## Effective hole mass, effective electron mass and band gap of crystals of space group Cm that contain oxygen

VASP 6.6.1 was used to calculate the effective hole mass, effective electron mass and band gap of 12 crystals of space group Cm that contain oxygen with PBEsol, and the results were entered in the table.

| crystal | hole mass (mₑ) | electron mass (mₑ) | band gap (eV) |
|---|---|---|---|
| MgZn2Cd2O5 | 0.33 | 0.111 | 0.43 |
| Zn2SO | 0.43 | 0.157 | 1.20 |
| Mg2Zn3O5 | 0.77 | 0.238 | 1.49 |
| Mg5ZnO6 | 2.51 | 0.324 | 2.61 |
| Al3InSn2O8 | 1.03 | 0.328 | 1.23 |
| LuAl2InO6 | 3.36 | 0.343 | 3.04 |
| HfSi2SnO8 | 1.89 | 0.396 | 2.99 |
| Ba3Al2SnO8 | 1.90 | 0.442 | 1.92 |
| Y3AlSi6N8O6 | 1.80 | 0.514 | 2.35 |
| ZrTi3O8 | 2.75 | 0.662 | 2.26 |
| ZrTiN2O | 0.86 | 1.162 | 1.20 |
| YAs3O8 | 2.01 | 1.692 | 1.26 |

Crystals with a larger effective hole mass tended to have a larger band gap as well. Not every crystal followed this tendency. ZrTi3O8, with an effective hole mass of 2.75 mₑ, had a larger effective hole mass than HfSi2SnO8 (1.89 mₑ), yet its band gap of 2.26 eV was smaller than the 2.99 eV of HfSi2SnO8. HfSi2SnO8 and Ba3Al2SnO8 had nearly the same effective hole mass, 1.89 mₑ and 1.90 mₑ, but clearly different values of band gap, 2.99 eV and 1.92 eV.